### Table of calculated work function, density of states near the Fermi level and surface energy: films that contain silicon

The table below lists the work function, density of states near the Fermi level and surface energy of 12 films that contain silicon. All values were calculated with PBEsol in VASP 6.6.1.

| crystal | crystal structure | film | work function (eV) | DOS within 0.2 eV of the Fermi level (states/eV per atom) | surface energy (J/m²) |
|---|---|---|---|---|---|
| Si3C(11-20) | P3m1 | 5.0 Å | 5.18 | 0.436 | 1.0 |
| Co3Si2(11-20) | P-6m2 | 7.5 Å | 5.02 | 0.947 | 2.1 |
| CoPtSiGe(110) | P4mm | 9.3 Å | 5.02 | 0.670 | 1.0 |
| NiPdSi2(110) | Pmm2 | 4.6 Å | 4.92 | 0.293 | 1.1 |
| NiPtSiGe(010) | Pmc2_1 | 5.9 Å | 4.80 | 0.627 | 2.0 |
| Ni2Si(100) | Pnma | 7.4 Å | 4.76 | 0.638 | 2.1 |
| HfNi2Si2(100) | I4/mmm | 7.4 Å | 4.76 | 0.821 | 2.5 |
| TiVSi4(010) | Amm2 | 3.5 Å | 4.57 | 1.221 | 2.3 |
| CoNiSiGe(001) | P2_1 | 9.1 Å | 4.53 | 0.460 | 1.3 |
| W2Si3Ge(010) | Cmmm | 11.9 Å | 4.47 | 0.501 | 2.4 |
| Ta2V3Si(10-10) | P6_3/mmc | 8.4 Å | 4.37 | 1.058 | 3.0 |
| Ta2Si(101) | I4/mcm | 9.7 Å | 4.08 | 0.828 | 2.9 |

The work function and the surface energy mostly move in opposite directions. A crystal with a larger work function usually has a lower surface energy. One exception: Co3Si2(11-20) has a larger work function than CoNiSiGe(001) (5.02 eV against 4.53 eV), while the surface energy of Co3Si2(11-20) is higher (2.1 J/m² against 1.3 J/m²). At the upper end of the work function values is Si3C(11-20), with 5.18 eV. At the lower end is Ta2Si(101), with 4.08 eV. Two crystals with nearly equal work function are TiVSi4(010) (4.57 eV) and CoNiSiGe(001) (4.53 eV). Their surface energy still differs clearly: 2.3 J/m² for TiVSi4(010), 1.3 J/m² for CoNiSiGe(001).